Computed volume per atom and density of crystals of space group Imm2

What you see in the table are the volume per atom and density of 14 crystals of space group Imm2, calculated with MACE-MPA-0 using MACE. Unlike the other columns, the mean atomic mass is fixed by the formula alone.

| crystal | mean atomic mass (u) | volume per atom (Å³) | density (g/cm³) |
|---|---|---|---|
| ZrNb2Ru2N5 | 54.92 | 10.878 | 8.384 |
| Nb6AsP5 | 65.60 | 15.860 | 6.869 |
| HfSi2GeO8 | 36.27 | 9.566 | 6.297 |
| KLaBi | 129.00 | 37.305 | 5.742 |
| KAlRu2O6 | 36.42 | 11.148 | 5.425 |
| KLi2AuO2 | 46.99 | 16.240 | 4.805 |
| Mg2HgSe3 | 81.02 | 28.399 | 4.737 |
| Mg2HgSe2S | 73.20 | 27.152 | 4.477 |
| GaIn4P5 | 68.39 | 25.526 | 4.449 |
| Si2Sn | 58.29 | 25.057 | 3.863 |
| TiNbO4 | 34.13 | 18.758 | 3.021 |
| Al5As2P3 | 37.77 | 21.684 | 2.892 |
| Si5Ge | 35.51 | 20.882 | 2.824 |
| Si2N2O | 20.04 | 12.471 | 2.668 |

The mean atomic mass and the volume per atom mostly go up together here. Where the mean atomic mass is higher, the volume per atom is usually larger too. One pair that breaks the pattern is ZrNb2Ru2N5 and TiNbO4. The mean atomic mass of ZrNb2Ru2N5 is 54.92 u and that of TiNbO4 is 34.13 u, yet the volume per atom of ZrNb2Ru2N5, 10.878 Å³, is smaller than the 18.758 Å³ of TiNbO4. Of all the crystals here, KLaBi has the largest volume per atom, at 37.305 Å³, and HfSi2GeO8 has the smallest, at 9.566 Å³. Averaged over the 5 crystals that contain oxygen, the volume per atom is 13.637 Å³. Over the remaining crystals it is 23.638 Å³.